# Calculated lattice parameter a and lattice parameter b for crystals of space group P-1 that contain lead

The table below gives the lattice parameter a and lattice parameter b for 7 crystals of space group P-1 that contain lead. All numbers come from PBEsol calculations run in the unnamed plane-wave code.

```
crystal      a (Å)  b (Å)
CuPbAsO4    4.8730   5.80
CuPbF6      5.3659   5.37
NaLi3PbO4   5.5673   6.26
KLi3PbO4    5.9281   5.93
Na4PbO4     5.9503   5.95
ZrHfPb4     6.1152   6.12
Sr3Cu2PbO6  6.7990   7.00
```

The columns for lattice parameter a and lattice parameter b show a trend. The lattice parameter b mostly increases as the lattice parameter a increases. Comparing Na4PbO4 and NaLi3PbO4 shows an exception. The lattice parameter a is larger for Na4PbO4 (5.9503 Å) than for NaLi3PbO4 (5.5673 Å). The lattice parameter b, however, is smaller for Na4PbO4 (5.95 Å) than for NaLi3PbO4 (6.26 Å). Among these crystals, the lattice parameter a is largest for Sr3Cu2PbO6, with 6.7990 Å. It is smallest for CuPbAsO4, with 4.8730 Å.